**Calculated linear thermal expansion coefficient at 300 K, entropy at 298 K, formation energy and elastic constant C44 for crystals of two elements**

This table gives calculated linear thermal expansion coefficient at 300 K, entropy at 298 K, formation energy and elastic constant C44 of 9 crystals of two elements. The calculations were done with PET-OMAD-S in UPET.

| crystal | linear thermal expansion at 300 K (×10⁻⁶/K) | entropy at 298 K (J/(K·mol of atoms)) | formation energy (eV/atom) | C44 (GPa) |
|---|---|---|---|---|
| NbAs (WC type) | 8.62 | 28.4 | -0.7406 | 150.17 |
| WSi2 (P6_222) | 7.54 | 23.1 | -0.3866 | 126.69 |
| OsSi (CsCl type) | 8.12 | 26.8 | -0.4074 | 122.13 |
| VZn3 (Cu3Au type) | 10.94 | 30.9 | -0.0710 | 86.62 |
| MgRh (CsCl type) | 12.58 | 29.3 | -0.3899 | 79.58 |
| Zr3Au (Pm-3n) | 9.10 | 39.2 | -0.3972 | 51.26 |
| YIn3 (Cu3Au type) | 20.77 | 44.4 | -0.4928 | 33.72 |
| SrGa2 (P6/mmm) | 24.86 | 42.0 | -0.5128 | 24.86 |
| RbBi2 (cubic Laves) | 25.75 | 59.0 | -0.3324 | 12.86 |

NbAs and RbBi2 mark the two ends of the range in elastic constant C44, with 150.17 GPa and 12.86 GPa. Crystals with higher elastic constants C44 mostly have lower entropies at 298 K. The trend does not always hold. NbAs has a higher elastic constant C44 than WSi2 (150.17 GPa against 126.69 GPa), yet its entropy at 298 K is higher: 28.4 J/(K·mol of atoms) compared with 23.1 J/(K·mol of atoms).